The following table covers 6 crystals of space group R-3m that contain oxygen. The Poisson's ratio, Debye temperature and mean nearest-neighbour distance given there were calculated in SIESTA with AM05.

| crystal | Poisson's ratio | elastic Debye temperature (K) | mean nearest-neighbour distance (Å) |
|---|---|---|---|
| SrCaO2 | 0.225 | 524.74 | 2.4637 |
| AgAu3O2 | 0.446 | 120.21 | 2.0849 |
| Cu3AgO2 | 0.457 | 158.47 | 1.8950 |
| NiO | 0.350 | 527.35 | 2.0588 |
| GaCuO2 | 0.336 | 465.16 | 1.8870 |
| InCuO2 | 0.387 | 311.73 | 1.9258 |

The Debye temperature and the Poisson's ratio tend to move in opposite directions: crystals with a higher Debye temperature mostly show a lower Poisson's ratio. For Cu3AgO2 and AgAu3O2 the tendency is reversed. The Debye temperature is 158.47 K for Cu3AgO2 and 120.21 K for AgAu3O2, while the Poisson's ratio is 0.457 and 0.446, so that the Poisson's ratio of Cu3AgO2 is higher despite its higher Debye temperature.